**Calculated maximum zone-centre phonon frequency without LO shift and formation energy of crystals of three elements**

The table lists 13 crystals of three elements with their maximum zone-centre phonon frequency without LO shift and formation energy. All values were calculated with PBEsol in Quantum ESPRESSO 7.5.

| crystal | max. phonon at Γ, no LO shift (cm⁻¹) | formation energy (eV/atom) |
|---|---|---|
| WMoO6 (P4/nmm) | 1049.60 | -2.0777 |
| Li2TiO3 (Immm) | 616.22 | -2.7173 |
| Sr3SbN (Pm-3m) | 237.12 | -1.0100 |
| Co3IrSi4 (R3) | 433.94 | -0.6704 |
| PtIrSi (half-Heusler) | 370.35 | -0.6908 |
| ZrHf3N4 (Pm-3m) | 529.60 | -1.9548 |
| NaBrF6 (R-3) | 563.90 | -1.4796 |
| CsBrF6 (R-3) | 557.15 | -1.6088 |
| CsLiSe (P4/nmm) | 347.85 | -1.2139 |
| GaAlP2 (R3m) | 438.83 | -0.4899 |
| Ca3SbN (Pm-3m) | 316.90 | -1.1902 |
| SiGeO4 (C222_1) | 1094.21 | -2.2595 |
| CsZnP (P-6m2) | 316.67 | -0.4190 |

The maximum zone-centre phonon frequency without LO shift ranges from 237.12 cm⁻¹ for Sr3SbN to 1094.21 cm⁻¹ for SiGeO4. Crystals with a higher maximum zone-centre phonon frequency without LO shift mostly have a lower formation energy. There are exceptions.

Among the departures from this tendency is GaAlP2. Its maximum zone-centre phonon frequency without LO shift of 438.83 cm⁻¹ exceeds the 316.90 cm⁻¹ of Ca3SbN, whereas its formation energy (-0.4899 eV/atom) is higher than the -1.1902 eV/atom found for Ca3SbN. A further case does not fit either. For Co3IrSi4 the maximum zone-centre phonon frequency without LO shift is 433.94 cm⁻¹, and for Sr3SbN it is 237.12 cm⁻¹. The maximum zone-centre phonon frequency without LO shift of Co3IrSi4 is therefore higher. Its formation energy, however, is higher: -0.6704 eV/atom for Co3IrSi4 and -1.0100 eV/atom for Sr3SbN. Of the crystals here, 3 contain oxygen. For them the mean maximum zone-centre phonon frequency without LO shift is 920.01 cm⁻¹, against 411.23 cm⁻¹ for the others.